Computed minimum direct gaps for a set of crystals that contain fluorine

For 7 crystals that contain fluorine, the minimum direct gaps were calculated with r2SCAN using VASP, and the results are collected in the following table. Before these calculations, the structures were relaxed with a different method, PBEsol. Unlike the other columns, the mean atomic mass does not come from the calculations. It is fixed by the formula of each crystal.

<table>
<tr><th>crystal</th><th>structure</th><th>mean atomic mass (u)</th><th>minimum direct gap (eV)</th></tr>
<tr><td>SrCa3F8</td><td>Pm-3m</td><td>30</td><td>7.8</td></tr>
<tr><td>NaBF4</td><td>Cmcm</td><td>18</td><td>9.2</td></tr>
<tr><td>BaZn2F6</td><td>P-3m1</td><td>42</td><td>5.0</td></tr>
<tr><td>Rb2NaInF6</td><td>Fm-3m</td><td>42</td><td>6.4</td></tr>
<tr><td>MgF2</td><td>rutile</td><td>21</td><td>8.0</td></tr>
<tr><td>K2YTe2F</td><td>Cmmm</td><td>74</td><td>1.8</td></tr>
<tr><td>SrCaF4</td><td>R-3m</td><td>34</td><td>7.9</td></tr>
</table>

Among all entries, the largest minimum direct gap is found for NaBF4 and the smallest minimum direct gap for K2YTe2F, with values of 9.2 eV and 1.8 eV respectively. The minimum direct gap and the mean atomic mass broadly move in opposite directions. Where the minimum direct gap is larger, the mean atomic mass is usually lower. A counterexample is provided by SrCaF4, whose minimum direct gap of 7.9 eV is larger than the 7.8 eV of SrCa3F8, while its mean atomic mass of 34 u is higher than that of SrCa3F8, which is 30 u.